Table of maximum atomic spin moment and formation energy for crystals of space group Cmc2_1 that contain oxygen

VASP was used to calculate the maximum atomic spin moment and formation energy of 9 crystals of space group Cmc2_1 that contain oxygen with PBE+U, and the results were entered in the table.

| crystal | max. spin moment of an atom (μB) | formation energy (eV/atom) |
|---|---|---|
| CaV3FeO8 | 4.30 | −2.440 |
| BaNb2Cr2O9 | 2.99 | −2.756 |
| SrTa2Fe2O9 | 4.20 | −2.801 |
| Y3VO6 | 1.87 | −3.595 |
| ScVCd2O6 | 0.00 | −2.369 |
| Cs2VAgO4 | 0.00 | −1.946 |
| Mn2SiO5 | 4.01 | −2.319 |
| Sr2LaNiO5 | 2.07 | −2.698 |
| Mn2Ni3O7 | 3.40 | −1.343 |

The formation energy and the maximum atomic spin moment showed no evident connection among these crystals. The highest formation energy was calculated for Mn2Ni3O7, at −1.343 eV/atom, and the lowest formation energy for Y3VO6, at −3.595 eV/atom. Whether every one of these crystals can be made was not shown by these calculations. Some of them exist only on paper.